Calculated with PET-MAD-S 1.6 in UPET, the defect formation energy and maximum shift of a host atom of 13 point defects in crystals that contain niobium are collected in the table below.

<table>
<tr><th>crystal</th><th>crystal structure</th><th>defect</th><th>defect formation energy (eV)</th><th>max. shift of a host atom (Å)</th></tr>
<tr><td>TaNbAl6</td><td>Cmmm</td><td>Nb-on-Ta antisite, cell of 32 atoms</td><td>-0.4</td><td>0.009</td></tr>
<tr><td>Zr2TaNbN4</td><td>P-6m2</td><td>Ta-on-Nb antisite, cell of 32 atoms</td><td>0.0</td><td>0.017</td></tr>
<tr><td>Ti4TaNbRu6</td><td>I4mm</td><td>Ta-on-Ru antisite (next to 2 Nb and 6 Ti), cell of 24 atoms</td><td>1.3</td><td>0.038</td></tr>
<tr><td>NbMo2CN2</td><td>P3m1</td><td>H interstitial, cell of 25 atoms</td><td>0.8</td><td>0.051</td></tr>
<tr><td>Ti4NbN5</td><td>C2/m</td><td>N vacancy (next to 2 Nb and 4 Ti), cell of 29 atoms</td><td>1.9</td><td>0.056</td></tr>
<tr><td>NbP</td><td>I4_1md</td><td>Nb vacancy, cell of 35 atoms</td><td>1.1</td><td>0.070</td></tr>
<tr><td>NbZn3</td><td>Cu3Au type</td><td>Nb vacancy, cell of 31 atoms</td><td>1.3</td><td>0.070</td></tr>
<tr><td>CaNbPd6</td><td>P4/mmm</td><td>Pd vacancy (next to 4 Nb and 8 Pd), cell of 31 atoms</td><td>2.1</td><td>0.079</td></tr>
<tr><td>Nb3Sn</td><td>Pm-3n</td><td>Sn-on-Nb antisite, cell of 32 atoms</td><td>0.6</td><td>0.098</td></tr>
<tr><td>NbN</td><td>WC type</td><td>Nb vacancy, cell of 35 atoms</td><td>0.1</td><td>0.140</td></tr>
<tr><td>NbWMo</td><td>P3m1</td><td>W vacancy, cell of 26 atoms</td><td>3.2</td><td>0.162</td></tr>
<tr><td>TiNbAlC</td><td>P-6m2</td><td>C-on-Al antisite (next to 6 Al and 6 Ti), +0.5% biaxial strain in the (0001) plane, cell of 32 atoms</td><td>3.4</td><td>0.167</td></tr>
<tr><td>NbPS</td><td>Immm</td><td>P interstitial, cell of 31 atoms</td><td>4.3</td><td>1.312</td></tr>
</table>

Among these crystals, the P interstitial in NbPS has the largest maximum shift of a host atom, at 1.312 Å, while the Nb-on-Ta antisite in TaNbAl6 has the smallest, at 0.009 Å. Taken over the whole table, a larger maximum shift of a host atom is mostly found together with a higher defect formation energy. An exception is the N vacancy in Ti4NbN5 against the Nb vacancy in NbN: the N vacancy in Ti4NbN5 has the higher defect formation energy of the two (1.9 eV against 0.1 eV), yet its maximum shift of a host atom of 0.056 Å is smaller than that of the Nb vacancy in NbN (0.140 Å).